**Calculated values of net spin moments per atom for crystals of space group R3c**

For 6 crystals of space group R3c, the following table gives the net spin moments per atom. These values come from calculations with r2SCAN+rVV10, carried out in VASP 6.6.1. Before these calculations, the crystal structures had been relaxed with a different method, namely PBEsol. While the other values are calculated, the mean atomic mass simply follows from the chemical formula of each crystal.

```
crystal  net moment per atom (μB)  mean atomic mass (u)
GaFeO3                       1.00                 34.71
TiFeO3                       0.80                 30.34
TiAlO3                       0.20                 24.57
ScTiO3                       0.20                 28.16
FeSbO3                       1.00                 45.12
ScFeO3                       0.96                 29.76
```

A general trend links the two properties, in that a higher mean atomic mass usually comes with a larger net spin moment per atom. Compare TiFeO3 with ScFeO3: TiFeO3 has the higher mean atomic mass, 30.34 u against 29.76 u, while its net spin moment per atom of 0.80 μB is smaller than the 0.96 μB of ScFeO3. Grouping the table in two, the 3 crystals that contain titanium reach a mean net spin moment per atom of 0.40 μB, and the other crystals one of 0.99 μB.